## Density of states near the Fermi level and mean nearest-neighbour distance of crystals of the CsCl type

This table holds 12 crystals of the CsCl type. Each row gives the density of states near the Fermi level and mean nearest-neighbour distance, calculated with vdW-DF-cx in SIESTA.

```
crystal	DOS within 0.2 eV of the Fermi level (states/eV per atom)	mean nearest-neighbour distance (Å)
FeRh	1.09	2.5797
HfIn	1.23	3.0286
GaRu	0.93	2.6093
TiOs	0.19	2.6591
HfRu	0.23	2.7868
LuMg	1.12	3.1909
HfOs	0.15	2.7991
GaAg	0.36	2.8319
CoRu	1.78	2.5077
HfV	1.54	2.8383
ZrOs	0.21	2.8194
ZnCu	0.24	2.5215
```

Compare the mean nearest-neighbour distance with the density of states near the Fermi level. No clear trend links them in this set. Replace one element by the next one down its group: TiOs 2.6591 Å, ZrOs 2.8194 Å, HfOs 2.7991 Å. The mean nearest-neighbour distance follows no single direction.